### Computed electron affinity, minimum direct gap and ionisation energy in sheets that contain sulfur

For 12 sheets that contain sulfur I calculated the electron affinity, minimum direct gap and ionisation energy with r2SCAN, using VASP, and the following table sets out the results. Before these calculations, the structures had been relaxed with another method, namely r2SCAN+D3(BJ).

```json
[
  {"crystal": "ZrSnS4", "form": "single layer", "electron affinity (eV)": 6.26, "minimum direct gap (eV)": 1.263, "ionisation energy (eV)": 6.905},
  {"crystal": "TiSn2S6", "form": "2 layers", "electron affinity (eV)": 5.89, "minimum direct gap (eV)": 1.221, "ionisation energy (eV)": 6.734},
  {"crystal": "HfSn2S6", "form": "2 layers", "electron affinity (eV)": 5.57, "minimum direct gap (eV)": 1.819, "ionisation energy (eV)": 6.930},
  {"crystal": "TiZnAs2S8", "form": "2 layers", "electron affinity (eV)": 5.54, "minimum direct gap (eV)": 0.626, "ionisation energy (eV)": 6.166},
  {"crystal": "ZrS2", "form": "5 layers", "electron affinity (eV)": 5.34, "minimum direct gap (eV)": 1.901, "ionisation energy (eV)": 6.631},
  {"crystal": "SnSeS", "form": "2 layers", "electron affinity (eV)": 5.24, "minimum direct gap (eV)": 1.358, "ionisation energy (eV)": 6.405},
  {"crystal": "Hf3SeS5", "form": "2 layers", "electron affinity (eV)": 5.08, "minimum direct gap (eV)": 1.931, "ionisation energy (eV)": 6.528},
  {"crystal": "HfS3", "form": "2 layers", "electron affinity (eV)": 4.75, "minimum direct gap (eV)": 1.481, "ionisation energy (eV)": 6.199},
  {"crystal": "WS3", "form": "2 layers", "electron affinity (eV)": 4.75, "minimum direct gap (eV)": 1.222, "ionisation energy (eV)": 5.968},
  {"crystal": "PtSeS", "form": "2 layers", "electron affinity (eV)": 4.67, "minimum direct gap (eV)": 1.351, "ionisation energy (eV)": 5.607},
  {"crystal": "Pt2Se3S", "form": "2 layers", "electron affinity (eV)": 4.67, "minimum direct gap (eV)": 1.020, "ionisation energy (eV)": 5.355},
  {"crystal": "WMoSe2S2", "form": "5 layers", "electron affinity (eV)": 4.16, "minimum direct gap (eV)": 1.488, "ionisation energy (eV)": 5.199}
]
```

I find the highest ionisation energy for HfSn2S6, at 6.930 eV, and the lowest for WMoSe2S2, at 5.199 eV. If I compare two crystals from the table, the one with the higher ionisation energy more often than not has the larger electron affinity. I would point to Hf3SeS5 and TiZnAs2S8 as a case that goes against this. Although Hf3SeS5 has the higher ionisation energy (6.528 eV, compared with 6.166 eV), its electron affinity (5.08 eV) is smaller than that of TiZnAs2S8 (5.54 eV).